Calculated mean nearest-neighbour distance, longitudinal speed of sound and Debye temperature of crystals of two elements

Using LDA as implemented in SIESTA, the mean nearest-neighbour distance, longitudinal speed of sound and Debye temperature were calculated for 15 crystals of two elements. The results are shown below.

```
crystal   structure  mean nearest-neighbour distance (Å)  longitudinal speed of sound (km/s)  elastic Debye temperature (K)
NbN       rock salt                                2.183                                7.98                         637.02
NbZn3    Cu3Au type                                2.699                                5.80                         460.35
HfSe2          Pa-3                                2.651                                4.31                         244.68
Si3C5         P-43m                                1.731                               13.01                        1301.29
AlRh      CsCl type                                2.557                                6.58                         503.40
NbIr         P4/mmm                                2.766                                5.54                         381.90
TiO2       I4_1/amd                                1.915                                8.05                         534.82
Ag3Au2         R-3m                                2.836                                3.75                         204.31
Ta3W5          Pmmm                                2.735                                4.90                         331.77
SnTe      rock salt                                3.135                                3.79                         234.03
HgSe      rock salt                                2.810                                3.52                         196.41
AgAu3    Cu3Au type                                2.864                                3.52                         183.01
Mg3P     Cu3Au type                                2.962                                5.87                         360.60
InN       rock salt                                2.314                                6.22                         515.22
SnS2          Fd-3m                                2.574                                4.30                         295.97
```

If we order the crystals by Debye temperature, the mean nearest-neighbour distance mostly falls along the list. A case that runs against it is NbIr, whose Debye temperature of 381.90 K exceeds the 244.68 K of HfSe2, while its mean nearest-neighbour distance of 2.766 Å is larger than the value for HfSe2, 2.651 Å. The largest mean nearest-neighbour distance in the table is that of SnTe, at 3.135 Å. At the other end stands Si3C5, with 1.731 Å.